# Computed effective hole mass, mean nearest-neighbour distance and effective electron mass of crystals of four elements

For 12 crystals of four elements, the table reports the effective hole mass, mean nearest-neighbour distance and effective electron mass. These are calculated values: VASP 6.6.1 was used with LAK throughout. The column with the mean atomic mass is derived from the formula of each crystal rather than calculated.

| crystal | hole mass (mₑ) | mean nearest-neighbour distance (Å) | electron mass (mₑ) | mean atomic mass (u) |
|---|---|---|---|---|
| YScH6O6 (P-6) | 1.140 | 1.16 | 0.64 | 16.85 |
| AlIn3B2N6 (Cm) | 0.417 | 1.75 | 0.22 | 39.76 |
| HfSiSn2O8 (Immm) | 1.661 | 1.91 | 0.34 | 47.67 |
| AlGaIn2N4 (Cm) | 0.388 | 1.99 | 0.16 | 47.80 |
| Na2WSnO6 (R-3) | 3.537 | 2.02 | 0.75 | 44.45 |
| Sr2BiSbO6 (C2/m) | 1.065 | 2.14 | 0.45 | 60.20 |
| Sc2Al2InN5 (R-3m) | 0.691 | 2.18 | 0.59 | 32.87 |
| ZrGe2SnO6 (P4/mmm) | 1.645 | 2.20 | 0.33 | 45.12 |
| YScGaN3 (Imm2) | 0.533 | 2.22 | 0.42 | 40.93 |
| Be3CdSeS3 (Amm2) | 0.550 | 2.23 | 0.42 | 39.32 |
| Ga4SbAs2P (P-42m) | 0.121 | 2.48 | 0.06 | 72.68 |
| BaZnPF (P4/nmm) | 0.568 | 2.58 | 0.27 | 63.17 |

Na2WSnO6 has the largest effective hole mass in this set, 3.537 mₑ, while Ga4SbAs2P has the smallest, 0.121 mₑ. Looking at the effective electron mass and the effective hole mass side by side, the two tend to rise together. Compare Sc2Al2InN5 with HfSiSn2O8. Although Sc2Al2InN5 has the larger effective electron mass (0.59 mₑ, against 0.34 mₑ for HfSiSn2O8), its effective hole mass of 0.691 mₑ is smaller than the 1.661 mₑ of HfSiSn2O8. The 3 crystals that contain tin have a mean effective hole mass of 2.281 mₑ, and the others one of 0.608 mₑ.